# Table of band gaps for crystals that contain tin

For 10 crystals that contain tin, the table gives the band gaps calculated with HLE16 in VASP 6.6.1. Structures used here come from an earlier relaxation with HSE06. Mean atomic masses in the table follow from the formulas and are not results of the calculations.

```
crystal,structure,band gap (eV),mean atomic mass (u)
HfZn2SnO6,R3,3.7,52.4
Zn2SiSnO6,R3,3.6,37.4
TiZn2SnO6,R3,3.1,39.3
SnPb3O4,I4mm,2.4,100.5
Zr2TiSnO8,Pmma,1.9,39.8
SnS2,Fd-3m,1.9,60.9
Si3Sn3N8,Imm2,1.9,39.5
Si2GeSn3N8,Cm,1.6,42.6
SiGe2Sn3N8,Cm,1.0,45.8
Ge3Sn3N8,Imm2,0.8,49.0
```

The largest band gap in the table belongs to HfZn2SnO6 (3.7 eV), the smallest to Ge3Sn3N8 (0.8 eV). Across the table, knowing the mean atomic mass of a crystal says little about its band gap. Averaged over the 3 crystals that contain zinc, the band gap is 3.5 eV. For the rest it is 1.6 eV. The mean atomic mass of TiZn2SnO6 is 39.3 u, close to the 39.8 u of Zr2TiSnO8, yet the band gap is 3.1 eV against 1.9 eV.